**Results for crystals that contain germanium: effective hole mass and band gap**

We calculated the effective hole mass and band gap of 9 crystals that contain germanium with LAK, using VASP. The results are collected in the table. Before these calculations, all structures had already been relaxed with PBEsol. The column for mean atomic mass came from the formula alone, not from the calculations.

| crystal | structure | hole mass (mₑ) | mean atomic mass (u) | band gap (eV) |
|---|---|---|---|---|
| Ti5Pt5Si2Ge3 | R3m | 0.637 | 99.25 | 1.2 |
| SiGe3 | P-4m2 | 0.136 | 61.49 | 0.9 |
| SiGe2 | P3m1 | 0.141 | 57.78 | 0.9 |
| Si7Ge2Sn | R3m | 0.240 | 46.06 | 0.6 |
| Mg6SiGeSn | Imm2 | 0.214 | 40.58 | 0.5 |
| Mg2GeSnO6 | R3 | 1.924 | 33.59 | 4.2 |
| Ge2SiN4 | Pm | 1.553 | 32.77 | 3.8 |
| Si9Ge | Cm | 0.227 | 32.54 | 1.1 |
| Si3GeO8 | C2 | 2.442 | 23.74 | 5.4 |

Of the crystals in the table, Si3GeO8 had the largest effective hole mass (2.442 mₑ) and SiGe3 the smallest effective hole mass (0.136 mₑ). On the whole, the band gap tended to be larger where the effective hole mass was larger. The trend did not hold for Mg6SiGeSn and SiGe3: Mg6SiGeSn had the larger effective hole mass (0.214 mₑ, against 0.136 mₑ for SiGe3), but its band gap, 0.5 eV, was smaller than that of SiGe3, 0.9 eV.

Whether all of these crystals can actually be made was not shown by the calculations, and some exist only on paper.